Computed formation energy, volume per atom and Drude plasma energy of crystals that contain copper

The table holds calculated formation energy, volume per atom and Drude plasma energy. It covers 6 crystals that contain copper. The method is PBEsol, and the program is VASP 6.6.1. The mean atomic mass is derived from the formula, not from the calculations.

| crystal | structure | mean atomic mass (u) | formation energy (eV/atom) | volume per atom (Å³) | Drude plasma energy (eV) |
|---|---|---|---|---|---|
| TiAlCu | Imma | 46.13 | −0.3197 | 14.23 | 3.568 |
| Cu3Pd | Cu3Au type | 74.26 | −0.0961 | 12.23 | 7.006 |
| Cu3Pt | Pmmm | 96.43 | −0.0943 | 12.39 | 6.347 |
| InCuPd2 | P4/mmm | 97.80 | −0.4054 | 14.97 | 4.957 |
| CuAuSn | R-3m | 126.41 | −0.0364 | 18.72 | 7.098 |
| LuInCuAu | F-43m | 137.58 | −0.4939 | 18.39 | 5.532 |

The formation energies mostly follow the Drude plasma energies. A crystal with a higher Drude plasma energy usually has a higher formation energy. LuInCuAu and TiAlCu are one exception to this. The Drude plasma energy of LuInCuAu is higher (5.532 eV against 3.568 eV). Its formation energy is lower (−0.4939 eV/atom against −0.3197 eV/atom). The Drude plasma energy ranges from 3.568 eV for TiAlCu to 7.098 eV for CuAuSn.